Crystals of space group Pm-3m that contain sulfur: calculated Young's modulus, bulk modulus, Poisson's ratio and Debye temperature

The Young's modulus, bulk modulus, Poisson's ratio and Debye temperature shown below for 9 crystals of space group Pm-3m that contain sulfur were calculated with PBE, with every run done in GPAW.

```json
[
  {"crystal": "Pb4SeS3", "Young's modulus (GPa)": 71.88, "bulk modulus (GPa)": 50.0, "Poisson's ratio": 0.2602, "elastic Debye temperature (K)": 213.25},
  {"crystal": "Pb4TeS3", "Young's modulus (GPa)": 67.78, "bulk modulus (GPa)": 46.9, "Poisson's ratio": 0.2590, "elastic Debye temperature (K)": 204.14},
  {"crystal": "Pb4Se3S", "Young's modulus (GPa)": 68.14, "bulk modulus (GPa)": 47.1, "Poisson's ratio": 0.2588, "elastic Debye temperature (K)": 200.33},
  {"crystal": "Na3SI", "Young's modulus (GPa)": 29.03, "bulk modulus (GPa)": 19.4, "Poisson's ratio": 0.2500, "elastic Debye temperature (K)": 228.42},
  {"crystal": "Ba4Se3S", "Young's modulus (GPa)": 55.51, "bulk modulus (GPa)": 37.0, "Poisson's ratio": 0.2498, "elastic Debye temperature (K)": 217.46},
  {"crystal": "Pb4Te3S", "Young's modulus (GPa)": 60.63, "bulk modulus (GPa)": 40.1, "Poisson's ratio": 0.2483, "elastic Debye temperature (K)": 182.08},
  {"crystal": "BaSr3S4", "Young's modulus (GPa)": 73.78, "bulk modulus (GPa)": 46.8, "Poisson's ratio": 0.2374, "elastic Debye temperature (K)": 302.27},
  {"crystal": "Sr3CaS4", "Young's modulus (GPa)": 82.41, "bulk modulus (GPa)": 50.6, "Poisson's ratio": 0.2284, "elastic Debye temperature (K)": 349.24},
  {"crystal": "Ge4TeS3", "Young's modulus (GPa)": 107.39, "bulk modulus (GPa)": 58.2, "Poisson's ratio": 0.1925, "elastic Debye temperature (K)": 357.17}
]
```

There is a general trend for the Young's modulus and the bulk modulus to rise together, although it does not hold for every crystal. Compare BaSr3S4 and Pb4Se3S. The Young's modulus of BaSr3S4 (73.78 GPa) is higher than that of Pb4Se3S (68.14 GPa), but the bulk modulus of BaSr3S4 (46.8 GPa) is lower than that of Pb4Se3S (47.1 GPa). The highest Young's modulus in the table, 107.39 GPa, is found for Ge4TeS3. At the other end, Na3SI has the lowest Young's modulus, 29.03 GPa.